Table of defect formation energy and outward shift of the neighbours for copper vacancies in crystals that contain sulfur

The following 10 copper vacancies in crystals that contain sulfur were calculated with PET-OMat-S. The program was UPET 0.3.1. The table shows their defect formation energy and outward shift of the neighbours.

| crystal | crystal structure | defect | defect formation energy (eV) | mean outward shift of neighbours (Å) |
|---|---|---|---|---|
| Li2CuS2 | P-4m2 | Cu vacancy, cell of 29 atoms | 1.72 | 0.30 |
| Cu3AsS4 | P-43m | Cu vacancy, cell of 31 atoms | 0.73 | −0.05 |
| FeCu2Se2S | P3m1 | Cu vacancy (next to 3 S), cell of 35 atoms | 0.71 | 0.01 |
| NbCu3Se2S2 | Cmm2 | Cu vacancy (site 2 of 2), cell of 31 atoms | 0.68 | 0.03 |
| GaCuS2 | I-42d | Cu vacancy, cell of 31 atoms | 0.44 | −0.06 |
| FeCu2GeS4 | I-42m | Cu vacancy, cell of 31 atoms | 0.39 | −0.05 |
| Cu3TeS3Cl | R3m | Cu vacancy, cell of 31 atoms | 0.35 | 0.01 |
| Cu3PS4 | Pmn2_1 | Cu vacancy (site 1 of 2), cell of 31 atoms | 0.16 | −0.06 |
| Al2CuS4 | – | Cu vacancy, sheet, cell of 27 atoms | 0.01 | 0.78 |
| CrCuS2 | R3m | Cu vacancy, cell of 27 atoms | −0.03 | 0.01 |

The table gives no sign of a clear link between the defect formation energy and the outward shift of the neighbours. The defects are neutral. Their energies refer to atoms exchanged with the pure elements.